Computed defect formation energy, maximum shift of a host atom and density of states near the Fermi level for a set of point defects in crystals that contain ruthenium

The table lists the defect formation energy, maximum shift of a host atom and density of states near the Fermi level of 17 point defects in crystals that contain ruthenium, calculated with r2SCAN in the unnamed plane-wave code.

\begin{tabular}{lrrrrr}
\hline
crystal & crystal structure & defect & defect formation energy (eV) & max. shift of a host atom (Å) & DOS within 0.4 eV of the Fermi level (states/eV per atom) \\
\hline
TaNbRu6 & C2/m & Ru vacancy (next to 1 Nb, 8 Ru and 3 Ta), cell of 31 atoms & 2.347 & 0.1 & 1.0 \\
PtRu2 & Immm & Ru vacancy, cell of 26 atoms & 2.510 & 0.1 & 1.0 \\
Nb7Ru & I4/mmm & Ru vacancy, cell of 31 atoms & 3.115 & 0.0 & 0.9 \\
RuW & WC type & Ru vacancy, cell of 35 atoms & 3.024 & 0.1 & 0.8 \\
BaCuRuAs2 & I-4m2 & Ru vacancy, cell of 24 atoms & 0.352 & 0.1 & 0.7 \\
Nb3Ru & P4/mmm & Ru-on-Nb antisite (next to 4 Nb and 4 Ru), cell of 32 atoms & 0.502 & 0.0 & 0.7 \\
RuWN & P4/nmm & Ru vacancy, cell of 23 atoms & 1.625 & 0.7 & 0.6 \\
LiZn2Ru & Heusler & Zn vacancy, cell of 31 atoms & 2.177 & 0.2 & 0.5 \\
Ti3Ta3Cu2Ru4 & P-3m1 & Ti vacancy (8-fold site), cell of 35 atoms & 2.545 & 0.1 & 0.5 \\
LaRu2As2 & I4/mmm & La-on-Ru antisite, cell of 25 atoms & 1.980 & 0.4 & 0.5 \\
Sc3AuRu2 & P4/mmm & Au-on-Ru antisite, cell of 24 atoms & -0.250 & 0.1 & 0.4 \\
BaSrRu2O6 & Amm2 & Ru interstitial, cell of 31 atoms & 2.232 & 0.5 & 0.4 \\
ThRu2B2 & Fddd & B interstitial, cell of 31 atoms & 1.573 & 0.9 & 0.4 \\
Al2NiRu & P4/mmm & Ni vacancy, cell of 31 atoms & 1.431 & 0.1 & 0.3 \\
RuB2 & Pmmn & Ru vacancy, cell of 23 atoms & 4.291 & 0.1 & 0.2 \\
RuSi & CsCl type & Ru vacancy, cell of 31 atoms & 2.248 & 0.1 & 0.2 \\
LaRu4P12 & Im-3 & Ru interstitial, cell of 35 atoms & 1.359 & 0.4 & 0.2 \\
\hline
\end{tabular}

Among the listed crystals, the defect formation energy of the Ru vacancy in RuB2 is highest and that of the Au-on-Ru antisite in Sc3AuRu2 is lowest, with 4.291 eV and −0.250 eV respectively. When the crystals are ordered by defect formation energy, the values of the maximum shift of a host atom show no clear trend.